The table lists maximum atomic spin moment and band gap for 9 crystals of three elements, calculated with r2SCAN+rVV10 in the unnamed plane-wave code. These calculations start from structures relaxed with PBE+D3(BJ). The mass column is derived from the formula alone.

```
crystal          max. spin moment of an atom (μB)  band gap (eV)  mean atomic mass (u)
LiV2O5 (Pmmn)                                0.39           0.36                    24
Zn3Cu5O8 (P4mm)                              0.21           0.00                    40
VBrO (Pmmn)                                  1.52           0.16                    49
HfVS4 (P2/m)                                 1.14           0.00                    60
RuBiO3 (R-3)                                 0.68           0.29                    72
Ni2CuI6 (C2/m)                               1.37           0.00                   105
TiCrI6 (R3)                                  3.15           0.00                   108
MnPbI4 (R-3m)                                4.58           2.12                   128
MnBi2Te4 (R-3m)                              4.42           0.53                   140
```

Maximum atomic spin moment and mean atomic mass tend to rise together: where maximum atomic spin moment is larger, mean atomic mass is usually higher. VBrO and RuBiO3 go against this tendency. VBrO has the larger maximum atomic spin moment (1.52 μB against 0.68 μB), yet its mean atomic mass is lower: 49 u against 72 u. The 4 crystals that contain oxygen have a mean maximum atomic spin moment of 0.70 μB. The others average 2.93 μB. At the top of the maximum atomic spin moment range is MnPbI4 with 4.58 μB. At the bottom is Zn3Cu5O8 with 0.21 μB.